# Crystals of space group I-42d that contain sulfur: calculated lattice parameter a and formation energy

The table lists the lattice parameter a and formation energy of 10 crystals of space group I-42d that contain sulfur, which we calculate with PET-OMat-S+D3(BJ) in UPET 0.3.1. We add the mean atomic mass from the formula. It is not a result of the calculations.

| crystal | a (Å) | formation energy (eV/atom) | mean atomic mass (u) |
|---|---|---|---|
| LiInS2 | 5.639 | -1.05 | 46 |
| LiBS2 | 5.319 | -0.94 | 20 |
| SiS2 | 5.419 | -0.75 | 31 |
| Cd2SeS | 5.996 | -0.62 | 84 |
| AgGaS2 | 5.724 | -0.58 | 60 |
| CuInS2 | 5.500 | -0.55 | 61 |
| Cd2TeS | 6.200 | -0.50 | 96 |
| InAgS2 | 5.873 | -0.49 | 72 |
| CuBS2 | 4.963 | -0.46 | 35 |
| AgBS2 | 5.432 | -0.35 | 46 |

Crystals with a higher mean atomic mass mostly have a larger lattice parameter a as well. The tendency does not hold for CuInS2 and LiInS2. Although CuInS2 has the higher mean atomic mass of the two, 61 u against 46 u, its lattice parameter a of 5.500 Å is smaller than the 5.639 Å of LiInS2. The lattice parameter a is largest for Cd2TeS, at 6.200 Å, and smallest for CuBS2, at 4.963 Å. The mean lattice parameter a comes to 5.238 Å for the 3 crystals that contain boron and to 5.764 Å for the others.